## Films that contain tin: electron affinity, band gap and mean nearest-neighbour distance

Values of electron affinity, band gap and mean nearest-neighbour distance are given for 8 films that contain tin. All were calculated with r2SCAN in VASP.

```
crystal          crystal structure    film  electron affinity (eV)  band gap (eV)  mean nearest-neighbour distance (Å)
SnPb4Te5(11-20)               R-3m   9.1 Å                     3.8           1.03                               3.0377
SnO2(110)                   rutile   6.8 Å                     6.4           1.67                               2.0088
GeSnO4(010)                   Cmmm   6.6 Å                     6.1           1.92                               1.9186
Mg2Sn(111)            antifluorite   7.8 Å                     2.8           0.74                               2.8733
ZnSnAs2(110)                 I-42d   8.3 Å                     4.4           0.69                               2.4849
SnPbTe2(110)                P4/mmm   9.6 Å                     3.7           0.46                               3.1151
HfSnO4(100)                   Cmmm  13.4 Å                     5.8           2.00                               2.0205
TiSnS4(110)                   Imma   7.5 Å                     5.5           0.88                               2.3887
```

The largest band gap in the table belongs to HfSnO4(100) (2.00 eV), the smallest band gap to SnPbTe2(110) (0.46 eV). Crystals with a larger band gap tend to have a smaller mean nearest-neighbour distance. The tendency does not hold in every case. Compare SnPb4Te5(11-20) and ZnSnAs2(110): the former has the larger band gap (1.03 eV against 0.69 eV), but its mean nearest-neighbour distance is larger (3.0377 Å against 2.4849 Å). The 3 crystals that contain oxygen have a mean band gap of 1.86 eV, the remaining ones a mean of 0.76 eV.